Table of density, Young's modulus, Debye temperature and volume per atom for crystals of space group Cmmm

This table holds 10 crystals of space group Cmmm. Each row gives the density, Young's modulus, Debye temperature and volume per atom, calculated with MACE-MPA-0 in MACE 0.3.16.

| crystal | density (g/cm³) | Young's modulus (GPa) | elastic Debye temperature (K) | volume per atom (Å³) |
|---|---|---|---|---|
| FeNiBi2 | 10.8 | 66.7 | 184.6 | 20.41 |
| Y4TeSeO4 | 5.6 | 63.2 | 258.3 | 18.60 |
| LaWO4 | 7.1 | 132.5 | 356.1 | 15.04 |
| ZrHfNi8As4 | 9.1 | 160.4 | 359.8 | 13.54 |
| YCo3Ni2 | 7.7 | 158.5 | 389.2 | 13.82 |
| TaSO | 8.2 | 196.0 | 404.7 | 15.49 |
| NbAsO4 | 5.1 | 167.4 | 507.8 | 12.47 |
| ScSbO4 | 5.2 | 214.9 | 578.3 | 12.29 |
| Zr3VN4 | 6.9 | 286.5 | 593.4 | 11.45 |
| Si3GeO8 | 4.6 | 444.2 | 1012.1 | 8.49 |

Crystals with a higher Debye temperature mostly have a higher Young's modulus as well. An exception is Y4TeSeO4 against FeNiBi2. Its Debye temperature is higher (258.3 K against 184.6 K), yet its Young's modulus is lower (63.2 GPa against 66.7 GPa). The 3 crystals that contain nickel have a mean Debye temperature of 311.2 K. The others have a mean of 530.1 K.